# Calculated work function and density of states near the Fermi level of films that contain zirconium

I calculated the work function and density of states near the Fermi level of 15 films that contain zirconium with PBE, using GPAW 26.7.0, and the values are collected below.

| crystal | crystal structure | film | work function (eV) | DOS within 0.2 eV of the Fermi level (states/eV per atom) |
|---|---|---|---|---|
| ZrC(001) | rock salt | 18.8 Å | 4.0 | 0.14 |
| Zr2SiC(010) | – | 8 Å, C at the surface | 2.9 | 0.39 |
| ZrTaB2(10-10) | R-3m | 3.9 Å | 3.8 | 0.49 |
| ZrTiSi2Ge2(110) | F222 | 6.6 Å | 4.6 | 0.50 |
| ZrHfN2(11-20) | P-6m2 | 7.9 Å | 3.8 | 0.54 |
| ZrNbN2(11-20) | P-6m2 | 9.2 Å | 3.8 | 0.56 |
| ZrTiSi2(010) | P2_1/m | 7.4 Å | 3.7 | 0.61 |
| ZrHfSi2(010) | – | 11 Å, Zr at the surface | 3.9 | 0.66 |
| BaZrO2(11-20) | R3m | 3.7 Å | 2.2 | 0.66 |
| Zr2BC(10-10) | R-3m | 5.8 Å | 3.7 | 0.70 |
| ZrIr3(111) | Cu3Au type | 4.6 Å | 4.4 | 0.75 |
| ZrHfNiP(010) | P2_1/m | 7.2 Å | 3.6 | 0.86 |
| LuZrSb(100) | I4/mmm | 8.5 Å | 3.7 | 1.16 |
| ZrTaMo(010) | Cmmm | 20.8 Å | 4.2 | 1.28 |
| ZrHf(10-10) | R-3m | 5.5 Å | 3.8 | 1.42 |

The density of states near the Fermi level ranges from 0.14 states/eV per atom for ZrC(001) to 1.42 states/eV per atom for ZrHf(10-10). The work function and the density of states near the Fermi level do not appear to be related in any clear way here.